**Crystals of space group Pmmm, calculated mean nearest-neighbour distance and density**

The table holds mean nearest-neighbour distance and density for 12 crystals of space group Pmmm. The values come from PBE calculations run in GPAW 26.7.0.

```
crystal       mean nearest-neighbour distance (Å)  density (g/cm³)
HfRu2W                                       2.74             14.5
Ta5AlC6                                      2.21             12.6
Ta3NbP4                                      2.52              9.7
Ta3Al5                                       2.78              8.6
MnCdTe2                                      2.97              6.6
Cd3SeC                                       2.39              6.5
Na2In3Sn2Pb                                  3.33              6.4
ZrHfTi2O8                                    2.02              5.8
Al7Co4Pt                                     2.44              5.7
YSc2N3                                       2.30              4.9
Cs2SnPbI3Cl3                                 3.17              4.0
CaLiAlAs2                                    2.68              2.8
```

The highest density in the table belongs to HfRu2W (14.5 g/cm³), the lowest to CaLiAlAs2 (2.8 g/cm³). Sorting by density gives no recognisable order in mean nearest-neighbour distance. For the 3 crystals that contain tantalum, the mean density is 10.3 g/cm³, against 6.4 g/cm³ for the others.

PBE usually gives volumes slightly larger than measured, and so densities slightly too low. Some of these crystals exist only on paper. Calculations of this kind cannot tell which ones can be made.